For 15 crystals with the cubic perovskite structure, we report the band gaps as obtained from calculations with PBE, run in FLEUR MaX-R8.1. The crystal structures used here had already been relaxed with LDA before these calculations were run. No calculation is needed for the mean atomic mass, which is obtained from the composition given by the formula.

```
crystal,band gap (eV),mean atomic mass (u)
SrHfO3,3.89,62.82
CaHfO3,3.78,53.31
LaAlO3,3.59,42.78
CsCdF3,3.52,60.46
CsPbF3,2.44,79.42
NaTaO3,2.43,50.39
SnPbO3,1.85,74.78
SrSnO3,1.83,50.87
CsPbCl3,1.75,89.29
CsSnF3,1.12,61.72
BaPbO3,0.00,78.51
NaMoO3,0.00,33.39
NaMoN3,0.00,32.19
NaMoC3,0.00,30.99
NaMoSe3,0.00,71.17
```

No clear trend connects the band gap with the mean atomic mass here. Splitting the table into the 4 crystals that contain molybdenum and all others gives mean band gaps of 0.00 eV and 2.38 eV, respectively. SnPbO3 and SrSnO3 have nearly the same band gap, 1.85 eV and 1.83 eV, but clearly different mean atomic masses, 74.78 u and 50.87 u.

The band gaps in this data set were calculated with PBE, which usually gives values smaller than those measured.